# Bismuth-doped crystals, calculated density of states near the Fermi level, distance to the site's neighbours, change in volume per atom and substitution energy

Calculated values of density of states near the Fermi level, distance to the site's neighbours, change in volume per atom and substitution energy are given below for 12 bismuth-doped crystals. All calculations used HSE06 and were run in the unnamed plane-wave code.

```
crystal    crystal structure                      defect  DOS within 0.4 eV of the Fermi level (states/eV per atom)  mean distance to neighbours (Å)  change in volume (%)  substitution energy (eV)
Al                       fcc  Bi-doped, cell of 36 atoms                                                        0.4                             3.01                   3.3                       1.6
Ti5Sn3              P6_3/mcm  Bi-doped, cell of 32 atoms                                                        0.5                             2.95                   0.5                       0.6
HfC                rock salt  Bi-doped, cell of 32 atoms                                                        0.2                             2.41                   1.7                       8.5
CaRu4Sn6               I-42m  Bi-doped, cell of 33 atoms                                                        0.4                             2.70                   0.5                       0.2
TaC                rock salt  Bi-doped, cell of 54 atoms                                                        0.2                             2.32                   1.6                       7.7
Mg2Pd3Si                R-3m  Bi-doped, cell of 24 atoms                                                        0.2                             2.70                   4.9                       1.4
CaCuO2                P4/mmm  Bi-doped, cell of 32 atoms                                                        0.1                             2.49                   1.8                       4.3
Ir5Sn7                  I4mm  Bi-doped, cell of 36 atoms                                                        0.2                             2.75                   0.6                       0.6
LaNiAuSn2               Cmme  Bi-doped, cell of 30 atoms                                                        0.3                             2.84                   0.8                       0.3
Ti                    P6/mmm  Bi-doped, cell of 36 atoms                                                        0.7                             2.93                   1.4                       0.3
TiSi2                   Fddd  Bi-doped, cell of 36 atoms                                                        0.3                             2.91                   4.0                       6.4
PtSi                    Pnma  Bi-doped, cell of 32 atoms                                                        0.3                             2.91                   4.7                       5.8
```

At the top of the range for distance to the site's neighbours is Bi-doped Al, with 3.01 Å. At the bottom is Bi-doped TaC, with 2.32 Å. On the whole, crystals with a larger distance to the site's neighbours also have a higher density of states near the Fermi level. This does not hold for every pair. Bi-doped LaNiAuSn2 has the larger distance to the site's neighbours (2.84 Å against 2.70 Å for Bi-doped CaRu4Sn6), yet its density of states near the Fermi level is lower: 0.3 states/eV per atom against 0.4 states/eV per atom. For the 3 entries that contain titanium, the mean distance to the site's neighbours is 2.93 Å. The remaining entries have a mean of 2.68 Å.

Only neutral defects are considered. Their energies assume exchange of atoms with the pure elements.